I ran PW91 calculations in FLEUR on 15 crystals that contain zinc to get their minimum direct gaps. The table gives the results. I used structures relaxed with PBEsol as input for these calculations. The mean atomic mass is not a result of the calculations. It follows directly from the formula.

| crystal | structure | mean atomic mass (u) | minimum direct gap (eV) |
|---|---|---|---|
| Mg2ZnCdTe4 | Pm | 92.1 | 1.294 |
| Mg3ZnSeS3 | Pmm2 | 39.2 | 2.647 |
| MgZnCd2S4 | P3m1 | 55.3 | 1.631 |
| MgZnCdS3 | P3m1 | 49.7 | 1.328 |
| ScZnGaO4 | R3m | 34.9 | 2.486 |
| Mg5ZnO6 | C2/m | 23.6 | 3.933 |
| MgZnO2 | P-6m2 | 30.4 | 2.066 |
| MgZn3O4 | P3m1 | 35.6 | 1.253 |
| MgZnO2 | R-3m | 30.4 | 3.024 |
| ZnS | P6_3mc | 48.7 | 2.226 |
| Mg3ZnO4 | Cmmm | 25.3 | 3.482 |
| LiZnP | half-Heusler | 34.4 | 1.733 |
| ZnCdSeS | P3m1 | 72.2 | 0.681 |
| MgZnTe2 | R3m | 86.2 | 1.360 |
| Mg2ZnCdSe4 | Pm | 67.8 | 1.420 |

As a rule, a higher mean atomic mass goes with a smaller minimum direct gap in this table. An exception I find is MgZnCd2S4, whose mean atomic mass (55.3 u) is higher than that of MgZn3O4 (35.6 u) while its minimum direct gap (1.631 eV) is larger than that of MgZn3O4 (1.253 eV).